For 9 crystals of space group Pm-3m, PET-MAD-S 1.6 calculations in UPET 0.3.1 yield the elastic constant C11 and formation energy shown in the table.

| crystal | C11 (GPa) | formation energy (eV/atom) |
|---|---|---|
| Li3TlTe3 | 54.94 | -0.6301 |
| Li3TlSe3 | 76.27 | -0.8338 |
| Ba3GeSe4 | 99.75 | -1.7382 |
| Ca3GeSe4 | 117.58 | -1.7717 |
| Y4PTe3 | 159.74 | -1.5648 |
| Y3GaP4 | 188.13 | -1.3011 |
| Sc3CdC | 201.95 | -0.6320 |
| TaNb3C4 | 539.39 | -0.7044 |
| Ti4BN3 | 540.84 | -1.6708 |

The formation energy ranges from -1.7717 eV/atom for Ca3GeSe4 up to -0.6301 eV/atom for Li3TlTe3. Across the table, the elastic constant C11 and the formation energy vary without a clear connection. TaNb3C4 and Ti4BN3 share almost the same elastic constant C11 (539.39 GPa, 540.84 GPa) and still differ clearly in formation energy (-0.7044 eV/atom, -1.6708 eV/atom).